Calculated maximum gap near the Fermi level and maximum atomic spin moment of point defects in crystals that contain arsenic

Calculations with mBJ in VASP provide the maximum gap near the Fermi level and maximum atomic spin moment of the 7 point defects in crystals that contain arsenic shown in the table below. The geometries were not optimised in this step, having previously been relaxed with PBEsol.

```
crystal     crystal structure                                                                 defect  max. gap near the Fermi level (eV)  max. spin moment of an atom (μB)
AlAs                   Cmc2_1  As vacancy, −1% biaxial strain in the (10-10) plane, cell of 31 atoms                               0.594                             0.054
Al4AsP3                    Cm                                           As vacancy, cell of 31 atoms                               1.120                             0.045
Mg2AsI                   P3m1                                            I vacancy, cell of 35 atoms                               1.173                             0.070
YAsO4                I4_1/amd                                       Y interstitial, cell of 37 atoms                               1.184                             0.174
Mg2HfSiAs4                I-4                                             Al-doped, cell of 32 atoms                               1.356                             0.081
SrCaAsI                  Pmm2                        12.5% Ag, +1% biaxial strain in the (001) plane                               1.521                             0.165
Al2AsP                    R3m   Ge-doped, −1.2% biaxial strain in the (0001) plane, cell of 28 atoms                               1.683                             0.154
```

Within this set, the largest maximum gap near the Fermi level belongs to Ge-doped Al2AsP (1.683 eV), while the smallest maximum gap near the Fermi level is found for the As vacancy in AlAs (0.594 eV). As a rule, though with some exceptions, the crystals with a larger maximum gap near the Fermi level are also those with a larger maximum atomic spin moment.

Ge-doped Al2AsP departs from this tendency. Its maximum gap near the Fermi level is larger than that of the Y interstitial in YAsO4 (1.683 eV against 1.184 eV), yet its maximum atomic spin moment is smaller (0.154 μB against 0.174 μB). For the I vacancy in Mg2AsI and the Y interstitial in YAsO4 the maximum gap near the Fermi level is practically the same (1.173 eV and 1.184 eV), whereas the maximum atomic spin moment is not (0.070 μB and 0.174 μB).